Effective electron mass and band gap of crystals that contain magnesium

Using vdW-DF-cx as implemented in SIESTA, we obtain the effective electron mass and band gap of 11 crystals that contain magnesium, shown in the table. A relaxation with PBE provides the crystal structures used here.

```
crystal         structure  electron mass (mₑ)  band gap (eV)
Ba3MgZn2B3O9F3         R3                 0.5            3.9
Mg2SiSnO6              Cm                 0.3            2.3
MgSnO3                R3m                 0.2            0.4
LiMg6GaO8          P4/mmm                 0.4            2.3
MgZn5O6                R3                 0.2            1.2
Mg2Zn2Te3Se           R3m                 0.1            1.4
Ba3Mg2ZnB3O9F3         R3                 0.5            4.1
MgHfO3                R3m                 0.4            1.9
Rb3NaMg4F12         Im-3m                 0.5            6.8
MgZnSn2O6              R3                 0.2            1.8
RbNa3Mg4F12         Im-3m                 0.5            6.3
```

The largest band gap belongs to Rb3NaMg4F12, with 6.8 eV. At the other end, the band gap of MgSnO3 is smallest, with 0.4 eV. The band gap mostly increases along with the effective electron mass: a larger effective electron mass usually comes with a larger band gap. Compared with Mg2Zn2Te3Se, MgSnO3 has a larger effective electron mass (0.2 mₑ against 0.1 mₑ) but a smaller band gap (0.4 eV against 1.4 eV), contrary to the trend. Separating the 4 crystals that contain fluorine from the rest gives mean values of band gap of 5.3 eV and 1.6 eV, respectively.